## Table of band gap and density for crystals of space group P3m1 that contain selenium

The table below gives calculated band gap and density for 11 crystals of space group P3m1 that contain selenium, obtained with PBE as implemented in the unnamed code. Please note that the mean atomic mass is fixed by the formula alone and is not one of the calculated quantities. As is usual for PBE, the calculated band gaps here are likely to be smaller than measured values.

| crystal | band gap (eV) | mean atomic mass (u) | density (g/cm³) |
|---|---|---|---|
| Sn4AsSe | 0.0 | 105 | 6.38 |
| Cd4Se3 | 0.4 | 98 | 5.43 |
| Cd3TeSe2 | 0.1 | 104 | 5.42 |
| ZnSe7 | 0.0 | 77 | 5.19 |
| Zn3BeSe4 | 1.6 | 65 | 4.91 |
| Zn2BeSe3 | 1.8 | 63 | 4.86 |
| ZnBe2Se3 | 2.4 | 53 | 4.58 |
| Ga2SeS3 | 0.0 | 52 | 4.09 |
| Mg5CdSe6 | 1.7 | 59 | 3.57 |
| Al3SiSe | 0.0 | 38 | 3.08 |
| Mg4Se | 0.0 | 35 | 1.91 |

Within this table, mean atomic mass and band gap show no clear relationship. For ZnBe2Se3 and Ga2SeS3, the mean atomic mass is much the same, 53 u as against 52 u. The band gap is not: 2.4 eV for ZnBe2Se3 and 0.0 eV for Ga2SeS3. Splitting the table, the 3 crystals that contain beryllium average 1.9 eV in band gap, and the remainder 0.3 eV.